# Computed net spin moment per atom and work function for films with (10-10) faces that contain antimony

For 7 films with (10-10) faces that contain antimony, we calculated the net spin moment per atom and work function. The calculations used PBEsol and were carried out in Quantum ESPRESSO.

| crystal | crystal structure | film | net moment per atom (μB) | work function (eV) |
|---|---|---|---|---|
| CrPdSbP(10-10) | – | 7 Å, P at the surface | 0.64 | 4.92 |
| CrPdSbAs(10-10) | – | 7 Å, As at the surface | 0.70 | 4.86 |
| CrSb(10-10) | NiAs type | 6.8 Å | 1.50 | 4.85 |
| CrPdSb2(10-10) | P-3m1 | 7.1 Å | 0.78 | 4.74 |
| CrPtSb2(10-10) | P-3m1 | 10.7 Å | 0.80 | 4.69 |
| FeSb(10-10) | NiAs type | 13.7 Å | 0.75 | 4.65 |
| MnSb(10-10) | NiAs type | 10.3 Å | 1.60 | 4.60 |

The work function is largest for CrPdSbP(10-10) (4.92 eV) and smallest for MnSb(10-10) (4.60 eV). Look down the table, and a pattern appears. A larger net spin moment per atom generally goes with a smaller work function. CrSb(10-10) and FeSb(10-10) go against this tendency. CrSb(10-10) has the larger net spin moment per atom, 1.50 μB against 0.75 μB. Yet its work function is larger, 4.85 eV against 4.65 eV. The 3 crystals that contain palladium have a mean work function of 4.84 eV. The others average 4.70 eV.